Debye temperature, elastic constant C44 and elastic constant C33 for a set of crystals that contain oxygen

This table holds 9 crystals that contain oxygen. For each one it gives the Debye temperature, elastic constant C44 and elastic constant C33, as calculated with SevenNet-l3i5 in SevenNet.

```
crystal	elastic Debye temperature (K)	C44 (GPa)	C33 (GPa)
BaGa2Si2O8 (P-3)	385.43	25	109.44
LuScAlBiO6 (R3)	426.29	64	178.59
GaIrO4 (I4_1md)	470.93	92	419.35
Ba2TiTaO6 (P4/mmm)	482.89	86	238.66
Sr2CaHf3O9 (P4/mmm)	494.65	68	345.53
Hf2SiGeO8 (I-4)	518.02	73	318.46
Mg3AlInO6 (R3m)	539.79	51	223.22
HfSi2SnO8 (I-4m2)	578.88	84	418.46
HfTiSiGeO8 (I-4m2)	587.54	84	417.22
```

The elastic constant C44 and the elastic constant C33 tend to rise together. A higher elastic constant C44 usually comes with a higher elastic constant C33. Sr2CaHf3O9 and Ba2TiTaO6 are a counterexample. With 86 GPa against 68 GPa, Ba2TiTaO6 has the higher elastic constant C44. But its elastic constant C33 is lower: 238.66 GPa, against 345.53 GPa for Sr2CaHf3O9. The mean elastic constant C33 is 374.92 GPa for the 4 crystals that contain hafnium, and 233.85 GPa for the rest. The elastic constant C33 ranges from 109.44 GPa for BaGa2Si2O8 to 419.35 GPa for GaIrO4.